### Calculated elastic constant C13, band gap and Young's modulus of crystals that contain selenium

The table lists the calculated elastic constant C13, band gap and Young's modulus of 11 crystals that contain selenium, obtained with rev-vdW-DF2 in Quantum ESPRESSO.

| crystal | structure | C13 (GPa) | band gap (eV) | Young's modulus (GPa) |
|---|---|---|---|---|
| MoSeS | P3m1 | 28.21 | 0.000 | 80 |
| SiSe2 | I-42d | 25.63 | 2.215 | 40 |
| As2Te2Se | R-3m | 22.71 | 0.315 | 61 |
| HgGeSe | P3m1 | 18.26 | 0.000 | 18 |
| SnSeS | P3m1 | 15.83 | 0.690 | 50 |
| WSe2 | R3m | 13.98 | 0.981 | 85 |
| In2TeSe | R3m | 12.30 | 0.000 | 32 |
| AlSiSe | R-3m | 12.08 | 1.159 | 55 |
| Ga2TeSe | R3m | 11.93 | 0.254 | 40 |
| Al2TeSe | R3m | 9.71 | 1.045 | 39 |
| ZrSe2 | CdI2 type | 8.09 | 0.208 | 57 |

Across the table, Young's modulus does not follow elastic constant C13 in any evident way.